We calculated the band gap and transverse speed of sound of 7 crystals that contain barium with PBE+D3, using CP2K 2026.2, and the results are listed below.

```
crystal     structure  band gap (eV)  transverse speed of sound (km/s)
Ba2O3          I4_1md            2.9                              2.12
Ba2S3          I4_1md            1.4                              1.85
BaSeS              Cc            1.0                              1.69
BaLi2          P6/mmm            0.0                              1.67
BaLi4Se2I2     P4/mmm            1.4                              1.67
BaHg        CsCl type            0.0                              1.36
BaSb2          P6/mmm            0.0                              1.32
```

The highest transverse speed of sound in the table belongs to Ba2O3 (2.12 km/s). The lowest transverse speed of sound belongs to BaSb2 (1.32 km/s). If you compare pairs of crystals, the one with the higher transverse speed of sound mostly also has the larger band gap. Compare BaSeS with BaLi4Se2I2: BaSeS has a higher transverse speed of sound (1.69 km/s versus 1.67 km/s), and still its band gap of 1.0 eV is smaller than the 1.4 eV of BaLi4Se2I2.